# Table of ionisation energy, electron affinity and minimum direct gap for films with (100) faces that contain silicon

We calculate the ionisation energy, electron affinity and minimum direct gap of 8 films with (100) faces that contain silicon with PBE, using GPAW 26.7.0, and collect the results below.

| crystal | crystal structure | film | ionisation energy (eV) | electron affinity (eV) | minimum direct gap (eV) |
|---|---|---|---|---|---|
| BaLi2Si(100) | Pmmn | 4.7 Å | 2.42 | 2.27 | 0.528 |
| Si3Ge(100) | P2/m | 6.4 Å, H-capped | 4.85 | 3.51 | 1.403 |
| SiGe2(100) | Pmn2_1 | 4.0 Å, H-capped | 5.01 | 2.96 | 2.108 |
| Si2CN4(100) | Aea2 | 8.3 Å | 6.51 | 2.87 | 3.731 |
| LaNbSi2O8(100) | I-4m2 | 7.0 Å | 7.11 | 4.64 | 2.553 |
| TiSiO4(100) | Cmmm | 9.5 Å | 7.46 | 6.78 | 0.686 |
| MgSiO3(100) | C2/m | 12.6 Å | 7.70 | 3.19 | 4.670 |
| SiO2(100) | rutile | 14.8 Å | 8.50 | 3.92 | 4.579 |

Crystals with a larger minimum direct gap mostly have a higher ionisation energy as well. One exception is SiGe2(100) compared with TiSiO4(100). Its minimum direct gap is larger (2.108 eV against 0.686 eV), while its ionisation energy is lower (5.01 eV against 7.46 eV). The 4 crystals that contain oxygen have a mean ionisation energy of 7.69 eV, the others 4.70 eV.